**Results for films that contain nitrogen: minimum direct gap, ionisation energy and electron affinity**

The table lists 10 films that contain nitrogen with their minimum direct gap, ionisation energy and electron affinity. All values were calculated with LDA in CP2K. Before these calculations, the structures had been relaxed with r2SCAN.

```
crystal         crystal structure    film  minimum direct gap (eV)  ionisation energy (eV)  electron affinity (eV)
KCSN(010)                    Pbcm  13.1 Å                     4.10                    6.04                     2.0
AlBN2(11-20)                 P3m1   5.7 Å                     2.45                    5.34                     2.9
ScAlN2(110)                P4/mmm  19.3 Å                     0.91                    3.93                     3.0
Sc3AlN4(010)                 C2/m   7.7 Å                     0.56                    3.77                     3.2
YScInN3(110)                 I4mm   9.4 Å                     0.84                    4.07                     3.2
Sc4AlInN6(010)               C2/m  14.0 Å                     0.55                    3.79                     3.2
Sc4InN5(010)                 Immm   6.8 Å                     0.75                    4.21                     3.6
AlN(110)              zinc blende   4.6 Å                     2.02                    5.29                     3.7
In3P2N(11-20)                P3m1   3.9 Å                     1.59                    5.64                     4.1
ZnGeN2(11-20)                 R3m   4.8 Å                     0.80                    5.84                     5.3
```

At the top of the range in minimum direct gap is KCSN(010), with 4.10 eV. At the bottom is Sc4AlInN6(010), with 0.55 eV. Crystals with a larger minimum direct gap mostly have a higher ionisation energy as well.

An exception to the trend: AlN(110) has a larger minimum direct gap than ZnGeN2(11-20) (2.02 eV against 0.80 eV), but a lower ionisation energy (5.29 eV against 5.84 eV). ScAlN2(110) and Sc4InN5(010) form one more exception. The minimum direct gap is larger for ScAlN2(110) (0.91 eV) than for Sc4InN5(010) (0.75 eV). The ionisation energy, however, is lower for ScAlN2(110). It is 3.93 eV, compared with 4.21 eV for Sc4InN5(010).